# Calculated mean nearest-neighbour distance, ionisation energy and surface energy for films with (110) faces

12 films with (110) faces. Columns: mean nearest-neighbour distance, ionisation energy and surface energy. Values calculated with PBE+D3(BJ), run in CP2K.

| crystal | crystal structure | film | mean nearest-neighbour distance (Å) | ionisation energy (eV) | surface energy (J/m²) |
|---|---|---|---|---|---|
| SiO2(110) | rutile | 8.9 Å | 1.7395 | 7.861 | 1.8 |
| In2Si2O7(110) | C2/m | 5.1 Å | 1.7341 | 7.381 | 1.1 |
| InP(110) | zinc blende | 10.5 Å | 2.5499 | 5.271 | 0.8 |
| AlAs(110) | zinc blende | 4.1 Å | 2.4113 | 5.483 | 0.8 |
| LiGaO2(110) | P4/mmm | 8.5 Å | 1.9662 | 5.744 | 0.8 |
| InAs(110) | zinc blende | 6.5 Å | 2.6595 | 4.869 | 0.7 |
| LiCl(110) | rock salt | 7.2 Å | 2.3848 | 6.836 | 0.6 |
| KF(110) | rock salt | 3.8 Å | 2.5082 | 5.811 | 0.5 |
| ZnCdTe2(110) | I-42d | 11.1 Å | 2.6748 | 5.181 | 0.4 |
| CuI(110) | zinc blende | 10.6 Å | 2.5855 | 4.673 | 0.3 |
| Hg2TeSe(110) | Pmc2_1 | 3.9 Å | 2.6828 | 5.181 | 0.2 |
| RbKIBr(110) | P4/mmm | 14.1 Å | 3.4482 | 5.762 | 0.2 |

Of all entries, SiO2(110) has the highest ionisation energy and CuI(110) the lowest (7.861 eV and 4.673 eV). In most rows a larger mean nearest-neighbour distance goes with a lower ionisation energy. Counterexample: mean nearest-neighbour distance of RbKIBr(110) is larger than that of CuI(110) (3.4482 Å, 2.5855 Å), yet the ionisation energy of RbKIBr(110) is higher (5.762 eV, 4.673 eV). Mean nearest-neighbour distance is almost the same for AlAs(110) and LiCl(110), 2.4113 Å and 2.3848 Å. Ionisation energy differs clearly: 5.483 eV and 6.836 eV.